Below are the band gap, mean nearest-neighbour distance and density of 17 crystals that contain cadmium. We calculated them with LDA, using SIESTA. Bear in mind that the mean atomic mass is not a computed value. The formula fixes it. LDA tends to underestimate volumes slightly. This makes the densities slightly too high.

```
crystal	structure	band gap (eV)	mean nearest-neighbour distance (Å)	mean atomic mass (u)	density (g/cm³)
Mg2CdPbF8	I4/mmm	3.8	2.2206	43.35	6.0
Al2Cd3O6	R3m	0.0	2.0027	44.29	6.1
Cd3Te2Se	P6_3mc	0.3	2.6791	111.90	6.1
AlCdAgHgTe4	I-4	0.6	2.6798	119.78	6.3
Cd6As3P	R-3m	0.0	2.6521	93.02	6.4
ZnCdGeO4	Imma	0.6	1.9640	44.92	6.5
CdPbSeS	P6_3mc	0.9	2.6346	107.66	6.6
CdGe2SnN4	Cm	0.2	1.9284	54.05	6.7
ZnCd3O4	P-6m2	0.0	2.1494	58.33	7.0
Cd2SO	P4/mmm	0.0	2.4730	68.22	7.2
CdHg2Te3	P3m1	0.0	2.8056	149.40	7.3
CdHg2Se3	P3m1	0.0	2.6415	125.08	7.3
CdAu2SiTe4	I-42m	0.0	2.6165	130.60	7.3
CdHg5Te3S3	P3m1	0.0	2.6195	132.86	7.5
Cd2SnO4	Pbam	0.4	2.1315	58.22	7.8
CdAg7	Cmmm	0.0	2.8395	108.44	10.9
ZnCdPt2	P4/mmm	0.0	2.6600	141.99	15.8
```

Crystals with a higher mean atomic mass tend to have a larger mean nearest-neighbour distance as well. The rule is not strict. Compare CdHg5Te3S3 and CdAg7. CdHg5Te3S3 has the higher mean atomic mass, 132.86 u against 108.44 u. But its mean nearest-neighbour distance, 2.6195 Å, is smaller than the 2.8395 Å of CdAg7. The same happens with CdAu2SiTe4 and Cd6As3P. Of the two, CdAu2SiTe4 has the higher mean atomic mass: 130.60 u as against 93.02 u. But the mean nearest-neighbour distance of CdAu2SiTe4 is smaller than that of Cd6As3P, at 2.6165 Å as against 2.6521 Å. CdAg7 has the largest mean nearest-neighbour distance in the table, at 2.8395 Å. CdGe2SnN4 has the smallest mean nearest-neighbour distance, at 1.9284 Å.